Below are calculated values of the distance to the site's neighbours, change in volume per atom and maximum gap near the Fermi level for 11 point defects in crystals that contain chlorine, obtained with PBE in VASP 6.6.1.

```
crystal   crystal structure                                             defect  mean distance to neighbours (Å)  change in volume (%)  max. gap near the Fermi level (eV)
K2PdCl6               Fm-3m                                            16.7% S                           2.2973                -1.261                               0.211
FePCl                Pmn2_1                                              25% S                           2.3080                -5.020                               0.245
InAgPCl                  Cm  25% Mg, +4.5% biaxial strain in the (10-10) plane                           2.5418                -4.116                               0.648
Sr2NCl                 R-3m                                              25% O                           2.6526                -2.206                               1.721
CsCaCl3                Cmmm     25% Y, −1.5% biaxial strain in the (110) plane                           2.7060                 0.162                               4.994
Li5PCl2                P2/m                         Mg-doped, cell of 32 atoms                           2.7392                 2.609                               0.830
AgCl              rock salt                                              25% S                           2.7502                -5.524                               0.402
Tl2PdCl4             P4/mmm                         Pb-doped, cell of 28 atoms                           3.0839                -3.359                               1.014
Na6BrCl5               Cmmm                         Pb-doped, cell of 24 atoms                           3.1337                 5.328                               3.532
TlCl              rock salt                         Te-doped, cell of 32 atoms                           3.3236                 0.265                               1.819
LaCl3                P6_3/m                         Br-doped, cell of 24 atoms                           3.3887                 0.990                               3.600
```

On the whole, crystals with a larger distance to the site's neighbours also tend to have a larger maximum gap near the Fermi level, although the trend is not without exceptions. AgCl with 25% S and Sr2NCl with 25% O run against this tendency. Although the distance to the site's neighbours of AgCl with 25% S is larger, 2.7502 Å as against 2.6526 Å, its maximum gap near the Fermi level (0.402 eV) is smaller than that of Sr2NCl with 25% O (1.721 eV). A further case is Pb-doped Tl2PdCl4 compared with CsCaCl3 with 25% Y: the distance to the site's neighbours of Pb-doped Tl2PdCl4 is larger (3.0839 Å against 2.7060 Å), and still its maximum gap near the Fermi level of 1.014 eV is smaller than the 4.994 eV found for CsCaCl3 with 25% Y. A similar distance to the site's neighbours, 2.7060 Å for CsCaCl3 with 25% Y and 2.7392 Å for Mg-doped Li5PCl2, does not mean a similar maximum gap near the Fermi level here: the values are 4.994 eV and 0.830 eV.